Using VASP 6.6.1 and PBEsol, we obtained the effective electron mass, maximum zone-centre phonon frequency without LO shift and minimum optical phonon frequency of 13 crystals that contain gallium, listed in the table that follows.

| crystal | electron mass (mₑ) | max. phonon at Γ, no LO shift (cm⁻¹) | min. optical phonon at Γ (cm⁻¹) |
|---|---|---|---|
| GaAs (wurtzite) | 0.03 | 264.4 | 57 |
| Al2GaBN4 (Pmm2) | 0.40 | 963.9 | 171 |
| MgAlGaSe4 (I-4) | 0.19 | 363.7 | 77 |
| Ga3As2P (Imm2) | 0.05 | 353.8 | 77 |
| AlGa2As2P (Cm) | 0.09 | 415.6 | 82 |
| AlGa2InO6 (R3) | 0.25 | 662.5 | 150 |
| LuGaO3 (P6_3/mmc) | 0.33 | 701.0 | 74 |
| Sr2VGaO6 (Fm-3m) | 1.55 | 805.7 | -27 |
| Ga2O3 (P3_121) | 0.29 | 798.6 | 77 |
| GaInAsP (P-4m2) | 0.03 | 339.0 | 47 |
| Al4GaSb2As3 (I-4m2) | 0.12 | 360.4 | 48 |
| GaInO3 (R-3) | 0.18 | 633.6 | 132 |
| AlGaAu2S4 (I-4) | 0.08 | 420.6 | -35 |

On the whole, the effective electron mass rises with the maximum zone-centre phonon frequency without LO shift. The trend does not hold for AlGaAu2S4 and MgAlGaSe4. Although the maximum zone-centre phonon frequency without LO shift of AlGaAu2S4 is higher (420.6 cm⁻¹ versus 363.7 cm⁻¹), its effective electron mass (0.08 mₑ) is smaller than that of MgAlGaSe4 (0.19 mₑ).

In the table of phonon frequencies, a negative value stands for an imaginary mode. Where such a value appears, the structure is not stable as given.